The mean nearest-neighbour distance, density of states near the Fermi level, c-axis phonon-limited resistivity at 300 K and electron–phonon coupling constant of crystals of space group P6_3/mmc that contain copper from calculation

Each of the 9 crystals of space group P6_3/mmc that contain copper in the table has been treated with PBEsol in the unnamed code, and the mean nearest-neighbour distance, density of states near the Fermi level, c-axis phonon-limited resistivity at 300 K and electron–phonon coupling constant given there are the results of these calculations.

| crystal | mean nearest-neighbour distance (Å) | DOS within 0.2 eV of the Fermi level (states/eV per atom) | c-axis phonon-limited resistivity at 300 K (μΩ cm) | electron–phonon coupling λ |
|---|---|---|---|---|
| NiCu3 | 2.4878 | 0.5 | 3.09 | 0.106 |
| Cu3Pd | 2.5492 | 0.3 | 2.95 | 0.120 |
| Cu | 2.5178 | 0.3 | 1.88 | 0.134 |
| Cu3Au | 2.5664 | 0.3 | 2.64 | 0.178 |
| AlCu3 | 2.5561 | 0.3 | 3.35 | 0.257 |
| Cu3Ir | 2.5658 | 0.9 | 17.55 | 0.262 |
| Cu3Sn | 2.6007 | 0.3 | 6.07 | 0.288 |
| Cu3Ge | 2.5604 | 0.3 | 6.71 | 0.292 |
| InCu3 | 2.5866 | 0.3 | 4.48 | 0.300 |

Where the electron–phonon coupling constant is larger, the mean nearest-neighbour distance is usually larger too. A comparison of Cu3Ge with Cu3Au runs the other way. With 0.292 against 0.178, the electron–phonon coupling constant of Cu3Ge is larger, while its mean nearest-neighbour distance, 2.5604 Å against 2.5664 Å, is smaller. Within this set, InCu3 shows the largest electron–phonon coupling constant and NiCu3 the smallest.